Calculated substitution energy, distance to the site's neighbours and change in volume per atom of lanthanum-doped crystals

Listed below are the substitution energy, distance to the site's neighbours and change in volume per atom of 6 lanthanum-doped crystals, as calculated with r2SCAN+rVV10 in the unnamed code.

\begin{tabular}{lrrrrr}
\hline
crystal & crystal structure & defect & substitution energy (eV) & mean distance to neighbours (Å) & change in volume (\%) \\
\hline
SrC2 & I4/mmm & La-doped, cell of 24 atoms & -0.32 & 2.841 & -2.089 \\
Ba3P4 & Fdd2 & La-doped, cell of 28 atoms & 0.01 & 3.151 & -2.037 \\
Sc2O3 & C2/m & La-doped, cell of 30 atoms & 1.84 & 2.376 & 4.320 \\
MoTe2 & P6\_3/mmc & La-doped, cell of 24 atoms & 0.21 & 3.013 & 5.318 \\
WS2 & P6\_3/mmc & La-doped, cell of 24 atoms & 2.88 & 2.676 & 6.478 \\
TiO2 & I4\_1/amd & La-doped, cell of 30 atoms & 3.77 & 2.308 & 7.311 \\
\hline
\end{tabular}

On the whole, distance to the site's neighbours and substitution energy move in opposite directions: where the distance to the site's neighbours is larger, the substitution energy tends to be lower. One exception is La-doped Ba3P4: its distance to the site's neighbours is larger than that of La-doped SrC2 (3.151 Å against 2.841 Å), yet its substitution energy is higher, at 0.01 eV against −0.32 eV. At the top end of the distance to the site's neighbours range stands La-doped Ba3P4 with 3.151 Å. The bottom end is La-doped TiO2 with 2.308 Å. For the defects, which are all neutral, energies are given relative to the pure elements as the source and sink of atoms.